Gold-doped crystals that contain aluminium: density of states near the Fermi level and substitution energy

Table of density of states near the Fermi level and substitution energy for 11 gold-doped crystals that contain aluminium. The calculations were done in GPAW 26.7.0 with PBEsol.

```
crystal      crystal structure                                                                 defect  DOS within 0.4 eV of the Fermi level (states/eV per atom)  substitution energy (eV)
Ti2Al2RhRu3             P4/mmm                                             Au-doped, cell of 32 atoms                                                       0.47                     1.036
Al3Pd2                    C2/m  Au-doped, −1.5% biaxial strain in the (11-20) plane, cell of 30 atoms                                                       0.24                     0.831
Al2CuIr                 P6_3mc                                             Au-doped, cell of 32 atoms                                                       0.37                     0.499
Al3NiCu                  P-3m1                                             Au-doped, cell of 30 atoms                                                       0.21                    −0.229
Al3CoCu                   P3m1                                             Au-doped, cell of 30 atoms                                                       0.31                    −0.266
AlRu                    P4/mmm      Au-doped, +3% biaxial strain in the (001) plane, cell of 32 atoms                                                       0.67                    −0.397
LiAl                  I4_1/amd   Au-doped, −0.75% biaxial strain in the (001) plane, cell of 32 atoms                                                       0.18                    −0.440
Al5Cu                    P-3m1                                             Au-doped, cell of 24 atoms                                                       0.40                    −0.459
AlAg                      R-3m                                             Au-doped, cell of 32 atoms                                                       0.34                    −0.527
Al2Cu                    P-3m1     Au-doped, +2% biaxial strain in the (0001) plane, cell of 27 atoms                                                       0.29                    −0.563
MgAl2Cu                   Cmcm                                             Au-doped, cell of 32 atoms                                                       0.27                    −0.786
```

Knowing the density of states near the Fermi level here doesn't tell you much about the substitution energy. Of all crystals in the table, Au-doped AlRu has the highest density of states near the Fermi level (0.67 states/eV per atom) and Au-doped LiAl the lowest density of states near the Fermi level (0.18 states/eV per atom). We treat the defects as neutral and give their energies for exchange of atoms with the pure elements.